The table below lists the minimum optical phonon frequency, shear modulus and mean nearest-neighbour distance of 16 crystals that contain magnesium, all of which I calculated with SevenNet-l3i5 in SevenNet 0.13.0.

| crystal | structure | min. optical phonon at Γ (cm⁻¹) | shear modulus (GPa) | mean nearest-neighbour distance (Å) |
|---|---|---|---|---|
| Mg2SiGeO6 | R3 | 235.9 | 101.3 | 1.8666 |
| MgSiN2 | I-42d | 291.2 | 97.9 | 1.8496 |
| Mg4CdO5 | I4/mmm | 96.1 | 79.2 | 2.1080 |
| MgZn4O5 | R-3m | 72.2 | 63.2 | 2.1549 |
| Mg3ZnSi2O8 | Pmc2_1 | 56.0 | 55.6 | 1.7732 |
| Mg6Si2B | P-62m | 130.5 | 26.4 | 2.6138 |
| MgScInC | P-6m2 | 36.0 | 25.6 | 2.5071 |
| Mg2ZrHfSi2 | P-3m1 | 71.6 | 23.1 | 2.7365 |
| MgSiAs2 | I-42d | 71.7 | 20.2 | 2.4499 |
| MgSiAs2 | Pna2_1 | 55.2 | 19.6 | 2.4418 |
| Mg2Sn2SeS3 | Cm | 39.2 | 18.8 | 2.6176 |
| MgZn3Se4 | P3m1 | 34.1 | 18.2 | 2.4981 |
| MgGa3Ni4 | R-3m | 64.5 | 18.2 | 2.5007 |
| MgSnAs2 | P3m1 | 56.2 | 14.3 | 2.6155 |
| Mg3Te2Se | P6_3mc | 24.7 | 13.6 | 2.7041 |
| Mg4AsBr5 | P-62m | 36.8 | 8.8 | 2.6234 |

I find the highest shear modulus for Mg2SiGeO6 and the lowest for Mg4AsBr5, at 101.3 GPa and 8.8 GPa respectively. On the whole, the minimum optical phonon frequency is higher where the shear modulus is higher. MgScInC has a higher shear modulus than MgGa3Ni4 (25.6 GPa against 18.2 GPa), yet its minimum optical phonon frequency is lower: 36.0 cm⁻¹ against 64.5 cm⁻¹. I compared the 4 crystals that contain oxygen with the remainder. Their mean shear modulus is 74.8 GPa, that of the others 25.4 GPa.